We calculated the net spin moment per atom and band gap of 10 crystals that contain nickel with HSE06. The runs were done in VASP 6.6.1. The table shows the results. The structures come from an earlier relaxation with PBEsol. Note on the mean atomic mass: it is taken from the formula. It was not calculated.

| crystal | net moment per atom (μB) | band gap (eV) | mean atomic mass (u) |
|---|---|---|---|
| NiSO4 (Cmcm) | 0.3 | 4.8 | 25.8 |
| Nb2NiO6 (P4_2/mnm) | 0.2 | 3.5 | 37.8 |
| Li2NiW2O8 (P-1) | 0.2 | 4.0 | 43.7 |
| BaSrNiMoO6 (F-43m) | 0.2 | 3.0 | 47.6 |
| Ba2NiMoO6 (Fm-3m) | 0.2 | 3.2 | 52.5 |
| CoNi (P4/mmm) | 1.3 | 0.0 | 58.8 |
| Fe2CoNi4Pd (P4/mmm) | 1.4 | 0.0 | 64.0 |
| FeNiPd2 (P2/m) | 1.2 | 0.0 | 81.8 |
| Co2NiIr (P4/mmm) | 1.5 | 0.0 | 92.2 |
| Fe2Ni2Pt5Si (P4/mmm) | 1.0 | 0.0 | 123.3 |

The mean atomic mass and the band gap tend to move in opposite directions. A higher mean atomic mass mostly goes with a smaller band gap. Li2NiW2O8 is an exception. Its mean atomic mass is higher than that of Nb2NiO6 (43.7 u against 37.8 u). But its band gap is larger: 4.0 eV against 3.5 eV. Mean band gap of the 5 crystals that contain oxygen: 3.7 eV. Mean band gap of the others: 0.0 eV. Calculations like these cannot tell whether every crystal here can be made. Some are known only on paper.